## Computed values of minimum direct gap, ionisation energy and electron affinity in films that contain fluorine

Below are minimum direct gap, ionisation energy and electron affinity for 8 films that contain fluorine. Every value is a calculated result. The calculations used PBE+D3(BJ) and were run in VASP. The calculations start from structures that had already been relaxed with PBE.

| crystal | crystal structure | film | minimum direct gap (eV) | ionisation energy (eV) | electron affinity (eV) |
|---|---|---|---|---|---|
| SrZnPF(100) | – | 8 Å, Zn at the surface | 1.303 | 3.9 | 2.56 |
| Sr2ClF3(11-20) | R3m | 6.3 Å | 4.732 | 6.1 | 1.39 |
| KF(001) | rock salt | 8.1 Å | 5.121 | 6.0 | 0.86 |
| Sr3Cl2F4(111) | – | 10 Å, Cl at the surface | 5.377 | 8.6 | 3.20 |
| BaCaF4(11-20) | R-3m | 8.4 Å | 5.512 | 6.4 | 0.94 |
| SrMgF4(010) | Cmc2_1 | 22.1 Å | 6.313 | 7.9 | 1.61 |
| SrF2(111) | – | 10 Å, F at the surface | 6.370 | 7.7 | 1.39 |
| SrCa2F6(110) | Immm | 13.0 Å | 6.513 | 7.8 | 1.36 |

The ionisation energy is highest for Sr3Cl2F4(111) (8.6 eV) and lowest for SrZnPF(100) (3.9 eV). Sorting by ionisation energy gives a rough picture of the minimum direct gap. Crystals with a higher ionisation energy mostly also have a larger minimum direct gap. Sr3Cl2F4(111) and SrF2(111) are an example of an exception. Although the ionisation energy of Sr3Cl2F4(111) is higher, at 8.6 eV against 7.7 eV, its minimum direct gap is smaller, at 5.377 eV against 6.370 eV.